The table holds 17 point defects in crystals that contain indium. It lists their change in volume per atom, density of states near the Fermi level and distance to the site's neighbours. VASP was used to compute these with r2SCAN.

```
crystal	crystal structure	defect	change in volume (%)	DOS within 0.4 eV of the Fermi level (states/eV per atom)	mean distance to neighbours (Å)
Al3InC3	P-6m2	8.33% Sn	2.1	0.179	2.1852
In4SbAs2N	Pmm2	25% C	-6.6	0.178	2.2023
Ti2InN	P6_3/mmc	S-doped, cell of 32 atoms	3.1	0.525	2.2881
In4Sb2AsP	Cm	12.5% Si, +3% biaxial strain in the (001) plane	-1.6	0.117	2.6020
TiInNi2	Heusler	12.5% Hf	1.0	0.737	2.6795
InNi	CsCl type	Pb-doped, cell of 32 atoms	0.9	0.458	2.7248
GaInTe2	R-3m	12.5% As	-3.4	0.338	2.8307
In2AsP	R-3m	14.3% Si	-0.2	0.426	2.8455
InTe	rock salt	S-doped, cell of 32 atoms	-1.5	0.428	2.9473
InBi	zinc blende	Pb-doped, cell of 32 atoms	1.2	0.149	3.0453
Nb2InC	P6_3/mmc	25% Cd	-0.1	0.406	3.1232
InAg	Pm	10% Cd	2.0	0.314	3.1250
Al5InAs6	P-3m1	20% Pb	8.4	0.307	3.1480
InAuTe2	R3m	Br-doped, cell of 28 atoms	0.9	0.178	3.2181
InSb	Cmcm	16.7% Ga	-2.3	0.374	3.2213
SrZrIn6	P4/mmm	4.17% Al	-0.9	0.445	3.2245
LaInPt	P-62m	11.1% Pb	0.5	0.584	3.2771
```

The density of states near the Fermi level ranges from 0.117 states/eV per atom to 0.737 states/eV per atom. The low end is In4Sb2AsP with 12.5% Si. The high end is TiInNi2 with 12.5% Hf. The distance to the site's neighbours does not follow the density of states near the Fermi level in any clear way here.